### The minimum optical phonon frequency, longitudinal speed of sound and transverse speed of sound of crystals that contain nitrogen

The entries of the following table give the minimum optical phonon frequency, longitudinal speed of sound and transverse speed of sound of 8 crystals that contain nitrogen, as computed with PET-OMat-S+D3(BJ) in UPET 0.3.1.

<table>
<tr><th>crystal</th><th>min. optical phonon at Γ (cm⁻¹)</th><th>longitudinal speed of sound (km/s)</th><th>transverse speed of sound (km/s)</th></tr>
<tr><td>In2B3PN4 (Imm2)</td><td>59</td><td>7.47</td><td>4.00</td></tr>
<tr><td>Hf3Si3N8 (R3)</td><td>82</td><td>5.89</td><td>3.28</td></tr>
<tr><td>Zr3Si3N8 (Imm2)</td><td>86</td><td>6.96</td><td>3.48</td></tr>
<tr><td>YSc2In3N6 (Cm)</td><td>108</td><td>6.90</td><td>3.98</td></tr>
<tr><td>YAlInN3 (P2_1)</td><td>112</td><td>6.32</td><td>3.16</td></tr>
<tr><td>Sc5GaN6 (P-6m2)</td><td>124</td><td>8.00</td><td>4.17</td></tr>
<tr><td>GaN (wurtzite)</td><td>143</td><td>7.37</td><td>4.37</td></tr>
<tr><td>TaNbN2 (C2)</td><td>165</td><td>7.51</td><td>4.45</td></tr>
</table>

The longitudinal speed of sound ranges from 5.89 km/s for Hf3Si3N8 to 8.00 km/s for Sc5GaN6. The longitudinal speed of sound and the transverse speed of sound broadly rise together. Where the longitudinal speed of sound is higher, the transverse speed of sound is usually higher too. A counterexample is provided by In2B3PN4, whose longitudinal speed of sound of 7.47 km/s is higher than the 7.37 km/s of GaN, while its transverse speed of sound of 4.00 km/s is lower than that of GaN, which is 4.37 km/s.